Below we give the density and mean nearest-neighbour distance for 11 crystals of space group P3m1, as calculated with Tersoff in LAMMPS. The mean atomic mass does not come from the calculations but follows directly from the formula.

```
crystal  mean atomic mass (u)  density (g/cm³)  mean nearest-neighbour distance (Å)
Si7C                       26             2.48                                2.175
Si15Ge                     31             2.54                                2.354
Si2C                       23             2.92                                1.970
Si5C3                      22             3.02                                1.917
Si7C5                      21             3.05                                1.828
SiC2                       17             3.18                                1.723
Si7Ge5                     47             3.68                                2.378
SiGe2                      58             4.42                                2.406
SiGe5                      65             4.89                                2.423
SiGe11                     69             5.11                                2.435
SiGe15                     70             5.17                                2.439
```

Of all entries, SiGe15 shows the largest mean nearest-neighbour distance, at 2.439 Å, while SiC2 shows the smallest mean nearest-neighbour distance, at 1.723 Å. Without a single exception, the ranking by mean nearest-neighbour distance reproduces the ranking by mean atomic mass.